Calculated distance to the site's neighbours and change in volume per atom for point defects in crystals that contain sulfur

Here we have 13 point defects in crystals that contain sulfur, and for each one the table lists the distance to the site's neighbours and change in volume per atom, which we calculated with PBE+D3(BJ) in VASP.

```
crystal	crystal structure	defect	mean distance to neighbours (Å)	change in volume (%)
TiS3	P2_1/m	16.7% Cl, +0.75% biaxial strain in the (001) plane	2.429	-0.1
Sn4Se3S5	P3m1	25% Ta	2.529	-3.8
BiSb3Te4S2	Cm	Mg-doped, cell of 30 atoms	2.563	-1.5
W2Mo2Se3S5	P3m1	11.1% I	2.768	0.8
TiMoS4	P-6m2	Hf-doped, cell of 24 atoms	2.485	2.0
TaWSe2S2	P-6m2	12.5% As	2.597	0.3
TaMoSe3S	P3m1	Cl-doped, cell of 24 atoms	2.567	0.4
Al4TeSe2S	P3m1	Ge-doped, +0.75% biaxial strain in the (0001) plane, cell of 32 atoms	2.548	-0.3
ZrS2	CdI2 type	As-doped, cell of 27 atoms	2.698	-1.2
SiSeS	P3m1	Ga-doped, cell of 27 atoms	2.494	1.0
ZrHfSe2S2	P3m1	Cl-doped, cell of 24 atoms	2.670	-0.1
Ga4Se3S	P3m1	16.7% I	2.891	1.7
PdS2	Pbca	25% Au	2.454	1.8
```

The change in volume per atom spans from −3.8 % for Sn4Se3S5 with 25% Ta up to 2.0 % for Hf-doped TiMoS4. For distance to the site's neighbours and change in volume per atom, there's no clear pattern across the table.